Below are 10 crystals that contain titanium. The columns give their formation energy, volume per atom and density. These values come from PBEsol calculations in Quantum ESPRESSO 7.5. Mean atomic mass is taken from the formula. It is not part of the computed results.

```
crystal              mean atomic mass (u)  formation energy (eV/atom)  volume per atom (Å³)  density (g/cm³)
TiNbV2S8 (Pm)                        41.6                      −0.895                18.051            3.826
Na2TiMoO6 (R3)                       28.6                      −2.380                11.244            4.221
Ti2Al2Cu (R3m)                       42.6                      −0.062                15.428            4.590
Zr2Ti5C3N4 (R3m)                     36.7                      −1.477                10.322            5.905
HfTi3O8 (I-42m)                      37.5                      −3.194                10.052            6.196
HfTiSi4 (P2/c)                       56.4                      −0.621                14.817            6.326
BaSrHfTiO6 (P4/mmm)                  54.7                      −3.338                13.208            6.881
Ti3CoPd2Ge3 (Amm2)                   70.4                      −0.712                14.587            8.010
TiRh3 (Cu3Au type)                   89.1                      −0.647                13.731           10.781
TiW3C2N2 (P3m1)                      81.4                      −0.617                10.088           13.403
```

TiW3C2N2 has the highest density in the table, at 13.403 g/cm³. TiNbV2S8 has the lowest, at 3.826 g/cm³. The mean atomic mass mostly grows with the density. A few crystals may break this pattern. An exception: Zr2Ti5C3N4 has a density of 5.905 g/cm³, above the 3.826 g/cm³ of TiNbV2S8. Its mean atomic mass, 36.7 u, is lower than the 41.6 u of TiNbV2S8. Why is TiNbV2S8 less dense than Zr2Ti5C3N4 despite its heavier atoms? The answer is the volume per atom. It is 18.051 Å³ for TiNbV2S8 and 10.322 Å³ for Zr2Ti5C3N4. Density is the mean atomic mass over this volume. The volume difference is the whole reason.